Here we give the volume per atom and elastic constant C12 of 19 crystals of three elements. The values come from PET-OMat-S calculations in UPET. The calculations do not give the mean atomic mass. We obtain it from the formula.

| crystal | structure | mean atomic mass (u) | volume per atom (Å³) | C12 (GPa) |
|---|---|---|---|---|
| NbCo2Ru | P4/mmm | 77.96 | 13.047 | 202.1 |
| PdPtSi4 | R-3m | 68.97 | 15.510 | 148.2 |
| TiNbCu3 | I4mm | 66.28 | 14.226 | 147.1 |
| Fe2Pd3Pt3 | P-4m2 | 127.02 | 14.778 | 142.2 |
| Ti3AlRu2 | P4/mmm | 62.12 | 15.077 | 126.8 |
| AlIn5N6 | P31m | 57.09 | 15.024 | 96.6 |
| Mn3CoSi4 | R3 | 42.01 | 11.372 | 86.9 |
| Al4CuRu | P4/nmm | 45.42 | 16.524 | 80.0 |
| MgCo6Sn6 | P6/mmm | 83.86 | 16.256 | 79.3 |
| Ni2HgPb | P-6m2 | 131.29 | 18.370 | 77.0 |
| Ti2AlCo | R3m | 45.41 | 15.044 | 71.8 |
| TaAl10Cu | R-3 | 42.86 | 16.117 | 71.2 |
| GaAgSi | half-Heusler | 68.56 | 19.020 | 56.5 |
| In2CS | R3m | 68.43 | 21.460 | 44.7 |
| Sm2CuS4 | I4/mmm | 70.36 | 20.902 | 42.5 |
| Al3InN4 | P4/mmm | 31.47 | 9.794 | 38.6 |
| Al5As3P2 | I-4m2 | 42.16 | 22.427 | 27.8 |
| GeSn2Pb3 | P3m1 | 155.27 | 37.939 | 24.6 |
| Sc3GeSn | Pm-3m | 65.24 | 25.349 | 5.4 |

- Crystals with a higher elastic constant C12 mostly have a smaller volume per atom. There are exceptions.
- Compare PdPtSi4 and Al3InN4: elastic constant C12 148.2 GPa and 38.6 GPa, volume per atom 15.510 Å³ and 9.794 Å³. Here the crystal with the higher elastic constant C12 has the larger volume per atom, against the trend.
- Of all crystals here, NbCo2Ru has the highest elastic constant C12. Its value is 202.1 GPa. The lowest elastic constant C12 belongs to Sc3GeSn, with 5.4 GPa.
- Split the table in two. The 3 crystals that contain ruthenium have a mean elastic constant C12 of 136.3 GPa. The remaining ones average 72.5 GPa.